Calculated density, mean nearest-neighbour distance and density of states near the Fermi level for crystals of space group Pm-3m

For 13 crystals of space group Pm-3m, density, mean nearest-neighbour distance and density of states near the Fermi level were calculated with r2SCAN using GPAW. The results are given below.

```
crystal   density (g/cm³)  mean nearest-neighbour distance (Å)  DOS within 0.2 eV of the Fermi level (states/eV per atom)
Cd3PbTe4            7.408                                 3.09                                                       0.21
CaGa6               3.681                                 2.60                                                       0.15
TiTa3C4            12.162                                 2.22                                                       0.29
Cd3SnS4             5.750                                 2.76                                                       0.14
Ti3AlC              4.178                                 2.26                                                       0.57
Ga4C                6.023                                 2.33                                                       0.41
Cd3PbS4             6.409                                 2.79                                                       0.11
Y3TlP4              5.344                                 2.85                                                       0.20
CdNi3C              8.896                                 2.07                                                       0.78
Ta3VC4             12.439                                 2.20                                                       0.44
Sc3InC              4.637                                 2.46                                                       0.11
TaNb3C4             9.419                                 2.24                                                       0.33
CaC6                2.970                                 1.53                                                       0.48
```

A larger mean nearest-neighbour distance is mostly accompanied by a lower density of states near the Fermi level. The tendency does not hold for Cd3PbTe4 compared with Sc3InC. Although the mean nearest-neighbour distance of Cd3PbTe4 is larger (3.09 Å against 2.46 Å), its density of states near the Fermi level, 0.21 states/eV per atom, is higher than the 0.11 states/eV per atom of Sc3InC.

TiTa3C4 and Ti3AlC have nearly the same mean nearest-neighbour distance (2.22 Å and 2.26 Å) but clearly different densities of states near the Fermi level (0.29 states/eV per atom and 0.57 states/eV per atom). The 8 crystals that contain carbon have a mean density of states near the Fermi level of 0.43 states/eV per atom. The others have a mean of 0.16 states/eV per atom.